**Films that contain nickel and their calculated mean nearest-neighbour distance, maximum atomic spin moment and work function**

The table lists the mean nearest-neighbour distance, maximum atomic spin moment and work function of 8 films that contain nickel, as calculated with PBE in VASP.

| crystal | crystal structure | film | mean nearest-neighbour distance (Å) | max. spin moment of an atom (μB) | work function (eV) |
|---|---|---|---|---|---|
| NiCuAg(010) | – | 7 Å, Ag at the surface | 2.492 | 0.2 | 4.619 |
| NiPd(11-20) | R-3m | 4.0 Å | 2.498 | 0.9 | 4.645 |
| Co2NiIr(110) | Pmmm | 6.3 Å | 2.494 | 1.8 | 5.132 |
| Fe2CoNi2(001) | – | 13 Å, Co at the surface | 2.464 | 2.7 | 4.260 |
| FeNi(001) | P2/m | 14.4 Å | 2.485 | 2.8 | 4.850 |
| Fe2Ni(0001) | P-3m1 | 4.9 Å | 2.362 | 2.9 | 4.087 |
| Al2FeNi3(110) | – | 12 Å, Fe at the surface | 2.467 | 3.0 | 4.680 |
| MnCoNi2(110) | Pmmm | 4.1 Å | 2.418 | 3.6 | 4.681 |

The maximum atomic spin moment is largest for MnCoNi2(110), at 3.6 μB, and smallest for NiCuAg(010), at 0.2 μB. On the whole, a larger mean nearest-neighbour distance goes together with a smaller maximum atomic spin moment in this table. The tendency does not hold for every pair. For NiPd(11-20), the mean nearest-neighbour distance is larger than for NiCuAg(010) (2.498 Å and 2.492 Å), but the maximum atomic spin moment is larger (0.9 μB and 0.2 μB). For NiCuAg(010) and Co2NiIr(110), the mean nearest-neighbour distance is nearly equal (2.492 Å and 2.494 Å), while the maximum atomic spin moment differs markedly (0.2 μB and 1.8 μB). For the 4 crystals that contain iron, the maximum atomic spin moment averages 2.9 μB. The other crystals average 1.6 μB.